**Sheets that contain bismuth: calculated electron affinity and ionisation energy**

Below are 7 sheets that contain bismuth. Their electron affinity and ionisation energy come from HSE06 calculations carried out in VASP 6.6.1. The geometries come from an earlier relaxation with PBE+D3(BJ).

| crystal | form | electron affinity (eV) | ionisation energy (eV) |
|---|---|---|---|
| BiSbS3 | single layer | 4.74 | 6.7 |
| BiSbTeSe2 | 2 layers | 4.65 | 5.7 |
| Bi2Sb2Te3Se3 | single layer | 4.44 | 5.5 |
| Bi2Sb2Te5Se | 2 layers | 4.38 | 5.0 |
| Bi2Te3 | turned 180°, Te over Bi | 4.26 | 5.2 |
| BiSbTe2Se | single layer | 4.23 | 5.4 |
| BiSbTe3 | single layer | 4.17 | 5.4 |

The highest ionisation energy belongs to BiSbS3, at 6.7 eV. The lowest belongs to Bi2Sb2Te5Se, at 5.0 eV. Comparing any two crystals, the one with the larger electron affinity usually has the higher ionisation energy too. The tendency does not hold for Bi2Sb2Te5Se and BiSbTe3. Although Bi2Sb2Te5Se has the larger electron affinity, 4.38 eV compared with 4.17 eV, its ionisation energy of 5.0 eV is lower than the 5.4 eV of BiSbTe3.